In this round I calculated mean nearest-neighbour distance, transverse speed of sound and density for 10 crystals that contain palladium using MACE with MACE-MPA-0, and I list the values here.

```
crystal       structure  mean nearest-neighbour distance (Å)  transverse speed of sound (km/s)  density (g/cm³)
MnCoPdPt           Pmm2                                 2.68                               2.5           12.153
Al3Pd2Pt2Ge          P1                                 2.59                               2.3           10.596
Au3Pd5Sn8            Pm                                 2.77                               1.5            9.830
Co3Pd        Cu3Au type                                 2.58                               3.2            9.671
PdPt3Te7Se           P1                                 2.71                               1.6            9.404
MnFe2Pd3           Pmmm                                 2.69                               2.7            9.348
MnFeNiPd           Pmmm                                 2.63                               2.9            8.702
PdPtS2             P2/m                                 2.34                               1.8            7.909
LiPdSn2         Heusler                                 2.95                               1.3            7.363
NiPdRu2Si4           Pm                                 2.40                               3.5            7.278
```

Of the crystals in the table, NiPdRu2Si4 has the highest transverse speed of sound (3.5 km/s) and LiPdSn2 the lowest transverse speed of sound (1.3 km/s). Broadly, a crystal with a higher transverse speed of sound has a smaller mean nearest-neighbour distance in these results. I note an exception in MnFeNiPd compared with PdPtS2: its transverse speed of sound is higher (2.9 km/s versus 1.8 km/s), while its mean nearest-neighbour distance is larger (2.63 Å versus 2.34 Å).